### Calculated maximum shift of a host atom and outward shift of the neighbours of point defects in crystals that contain oxygen

The following table holds calculated maximum shift of a host atom and outward shift of the neighbours for 16 point defects in crystals that contain oxygen. We run all calculations with MACE-MPA-0+D3(BJ) in MACE.

| crystal | crystal structure | defect | max. shift of a host atom (Å) | mean outward shift of neighbours (Å) |
|---|---|---|---|---|
| Ba2MgWO6 | Fm-3m | O vacancy, cell of 29 atoms | 0.16 | 0.07 |
| Mg3Zn2O5 | C2/m | O vacancy (next to 2 Mg and 4 Zn), cell of 29 atoms | 0.18 | -0.10 |
| ZrTiO4 | I4_1/a | Zr vacancy, cell of 23 atoms | 0.51 | 0.26 |
| Mg3H4O5 | P-3m1 | H vacancy (site 2 of 2), cell of 47 atoms | 0.43 | -0.23 |
| Mg2Al3GaO8 | Cm | Mg vacancy (site 2 of 2), cell of 27 atoms | 0.14 | 0.10 |
| LiMnRhO4 | Imma | Mn vacancy, cell of 27 atoms | 0.28 | 0.21 |
| ScAlO3 | R3c | Al-on-Sc antisite, cell of 40 atoms | 0.19 | -0.12 |
| Al2O3 | C2/m | Al vacancy (6-fold site), cell of 29 atoms | 0.37 | 0.20 |
| BaSb2O6 | P-31m | O vacancy, cell of 26 atoms | 0.12 | 0.00 |
| ZrHfO4 | Cmmm | O vacancy (next to 1 Hf and 2 Zr), cell of 23 atoms | 0.15 | 0.10 |
| Mg2ZnO3 | P-3m1 | Zn vacancy, cell of 23 atoms | 0.08 | 0.07 |
| MgZn2CdO4 | P3m1 | O vacancy (site 3 of 8), cell of 47 atoms | 0.39 | -0.21 |
| ZnGa4CdO8 | F-43m | Zn-on-Ga antisite, cell of 28 atoms | 0.12 | 0.08 |
| K2CaC2O6 | R-3m | K vacancy, cell of 32 atoms | 0.34 | 0.13 |
| LaYAl2O6 | Imm2 | Al-on-Y antisite, cell of 40 atoms | 0.55 | -0.30 |
| TiO2 | P2_1/c | Ti vacancy, cell of 23 atoms | 0.27 | 0.18 |

The outward shift of the neighbours ranges from -0.30 Å for the Al-on-Y antisite in LaYAl2O6 to 0.26 Å for the Zr vacancy in ZrTiO4. In this table, maximum shift of a host atom and outward shift of the neighbours show no clear relation.